Crystals that contain sulfur, band gap and effective electron mass

The following 10 crystals that contain sulfur are listed with their band gap and effective electron mass, as calculated in VASP 6.6.1 with SCAN. All crystal structures come from a prior relaxation with r2SCAN.

```
crystal	structure	band gap (eV)	electron mass (mₑ)
ZnCdSeS	P3m1	1.60	0.13
Zn5TeSe2S2	I-4m2	1.55	0.14
Cd2PbS3	P-3m1	0.88	0.23
Mg4TeS3	Pm	2.61	0.26
Nb2S5	Pbam	0.59	0.47
MgSO4	Cmcm	6.55	0.49
Zr3Si4SnS2O14	Pm	2.23	0.82
TaSN	C2/m	1.28	1.25
CsAgMoS4	F-43m	2.05	1.46
CsLiMoS4	F-43m	1.79	2.98
```

For these crystals, effective electron mass and band gap are not related in any evident way.